Crystals that contain titanium compared by formation energy and density

We report formation energy and density of 15 crystals that contain titanium, all computed with optPBE-vdW using VASP.

```
crystal             formation energy (eV/atom)  density (g/cm³)
TiCuMo (P4/nmm)                         -0.163              7.7
ZrTiW2N2 (Amm2)                         -0.716             11.0
TiCoSiGe (Pmn2_1)                       -0.339              6.2
TiNbN2 (R-3m)                           -1.502              6.8
Ti5Se3S (Cm)                            -1.139              5.2
Ti2VSi4Ge2 (C222)                       -0.343              5.1
TiMoTe2S2 (P-6m2)                       -0.670              5.6
TiSn2Se4S2 (P-3m1)                      -0.651              4.9
Ti2NbSi4Ge2 (C222)                      -0.391              5.4
TiMoN2 (R-3m)                           -1.066              7.2
TiVN2 (R-3m)                            -1.498              5.7
TiNiSiGe (Pmn2_1)                       -0.342              6.0
Zr2TiSe4S2 (P-3m1)                      -1.377              4.6
Ti6SiGe2 (P-62m)                        -0.629              5.2
Ti2MoSi4Ge2 (C222)                      -0.351              5.6
```

Extremes of density: ZrTiW2N2 at 11.0 g/cm³ and Zr2TiSe4S2 at 4.6 g/cm³. Density and formation energy show no clear relation in this table. Averaged over the 4 crystals that contain nitrogen, the density is 7.7 g/cm³. The remaining crystals average 5.6 g/cm³.